Films with (110) faces that contain bismuth: band gap, mean nearest-neighbour distance, ionisation energy and electron affinity

Here are 9 films with (110) faces that contain bismuth with their band gap, mean nearest-neighbour distance, ionisation energy and electron affinity. Every value comes from a PBEsol calculation in the unnamed plane-wave code.

| crystal | crystal structure | film | band gap (eV) | mean nearest-neighbour distance (Å) | ionisation energy (eV) | electron affinity (eV) |
|---|---|---|---|---|---|---|
| Ba2FeBiO6(110) | Fm-3m | 8.7 Å | 0.294 | 2.0854 | 4.7 | 4.4 |
| Cd2Ge2BiAs3(110) | – | 8 Å, Bi at the surface | 0.333 | 2.5030 | 4.4 | 4.1 |
| BaSrBiCl(110) | P4/mmm | 9.9 Å | 0.342 | 3.2231 | 3.2 | 2.8 |
| LaBiTe2O(110) | P4/nmm | 8.5 Å | 0.359 | 2.6298 | 4.5 | 4.1 |
| TlBi(110) | zinc blende | 4.8 Å | 0.372 | 2.9387 | 4.3 | 3.9 |
| LaNiBi(110) | half-Heusler | 9.4 Å | 0.380 | 2.6365 | 3.4 | 3.0 |
| CdSiBi2(110) | I-42d | 4.6 Å | 0.411 | 2.6533 | 4.6 | 4.2 |
| Bi2SeO6(110) | Ccce | 5.3 Å | 2.914 | 1.8736 | 6.4 | 3.5 |
| NbBiO4(110) | Cmc2_1 | 3.8 Å | 3.015 | 1.9521 | 6.9 | 3.9 |

On the whole, the crystals with a higher ionisation energy are the ones with a smaller mean nearest-neighbour distance. Take CdSiBi2(110) and Cd2Ge2BiAs3(110): the ionisation energy is higher for CdSiBi2(110) (4.6 eV against 4.4 eV), but the mean nearest-neighbour distance is larger (2.6533 Å against 2.5030 Å). The ionisation energy spans from BaSrBiCl(110), at 3.2 eV, to NbBiO4(110), at 6.9 eV. The mean ionisation energy is 5.6 eV for the 4 crystals that contain oxygen and 4.0 eV for all the others.